Values of outward shift of the neighbours and maximum shift of a host atom obtained for point defects in crystals that contain arsenic

The table below lists the outward shift of the neighbours and maximum shift of a host atom of 8 point defects in crystals that contain arsenic, as calculated with SevenNet-0 in SevenNet 0.13.0.

```
crystal       crystal structure                                               defect  mean outward shift of neighbours (Å)  max. shift of a host atom (Å)
BaFe2As2                 I4/mmm                         Ba vacancy, cell of 24 atoms                                   0.0                           0.13
Ga2In2AsP3                  R3m     P-on-Ga antisite (site 1 of 2), cell of 32 atoms                                   0.0                           0.06
In2AsP                      R3m                   P-on-As antisite, cell of 28 atoms                                  −0.1                           0.08
TaAsO5                     Pnma            O vacancy (site 1 of 4), cell of 27 atoms                                  −0.3                           0.35
In3SbAsP                   Imm2  In vacancy (next to 2 As and 2 P), cell of 29 atoms                                  −0.3                           0.42
Al2In4Sb3As3               P3m1           In vacancy (site 3 of 4), cell of 35 atoms                                  −0.4                           0.42
In4SbAs2P                   R3m           As vacancy (site 2 of 2), cell of 31 atoms                                  −0.4                           0.46
Al4SbAs2P                   I-4           As vacancy (site 2 of 2), cell of 31 atoms                                  −0.5                           0.47
```

Of the crystals in the table, the As vacancy in Al4SbAs2P had the largest maximum shift of a host atom, at 0.47 Å, and the P-on-Ga antisite in Ga2In2AsP3 the smallest, at 0.06 Å. The outward shift of the neighbours and the maximum shift of a host atom generally moved in opposite directions: a larger outward shift of the neighbours mostly went with a smaller maximum shift of a host atom. This tendency did not hold for the Ba vacancy in BaFe2As2 and the P-on-As antisite in In2AsP. Although the Ba vacancy in BaFe2As2 had the larger outward shift of the neighbours (0.0 Å against −0.1 Å), its maximum shift of a host atom of 0.13 Å was larger than the 0.08 Å of the P-on-As antisite in In2AsP. Averaged over the 4 crystals that contain antimony, the maximum shift of a host atom was 0.44 Å, and over the remaining ones 0.15 Å.